### Sheets that contain selenium and their electron affinity, band gap and ionisation energy

The following table collects calculated values of the electron affinity, band gap and ionisation energy for 11 sheets that contain selenium. Each value was obtained with PBEsol+D3(BJ), as implemented in SIESTA 5.4.2. The geometries used here come from an earlier relaxation with PBE+D3(BJ).

| crystal | form | electron affinity (eV) | band gap (eV) | ionisation energy (eV) |
|---|---|---|---|---|
| BiSbTe2Se | 2 layers | 4.6 | 0.504 | 5.07 |
| InCuP2Se6 | single layer | 4.4 | 0.589 | 4.97 |
| SnSeS | single layer | 5.2 | 0.921 | 6.17 |
| GaInSe2 | 2 layers | 4.6 | 1.079 | 5.72 |
| Sb2Se3 | single layer | 4.4 | 0.830 | 5.21 |
| GaSe | 4 layers | 4.1 | 1.089 | 5.19 |
| InSe | 3 layers | 4.6 | 0.799 | 5.43 |
| BiSb3Te4Se2 | 2 layers | 4.5 | 0.424 | 4.92 |
| In8Te2Se5S | single layer | 4.3 | 1.575 | 5.87 |
| BiSbTeSe2 | single layer | 4.7 | 0.926 | 5.66 |
| Sb2Te2Se | 2 layers | 4.4 | 0.401 | 4.77 |

The band gap ranges from 0.401 eV for Sb2Te2Se to 1.575 eV for In8Te2Se5S. Crystals with a larger band gap tend to have a higher ionisation energy as well. GaSe and SnSeS run against this tendency. GaSe has the larger band gap (1.089 eV against 0.921 eV), yet its ionisation energy is lower (5.19 eV against 6.17 eV). Among the 5 entries that contain antimony, the mean band gap is 0.617 eV. Among the other entries, it is 1.009 eV.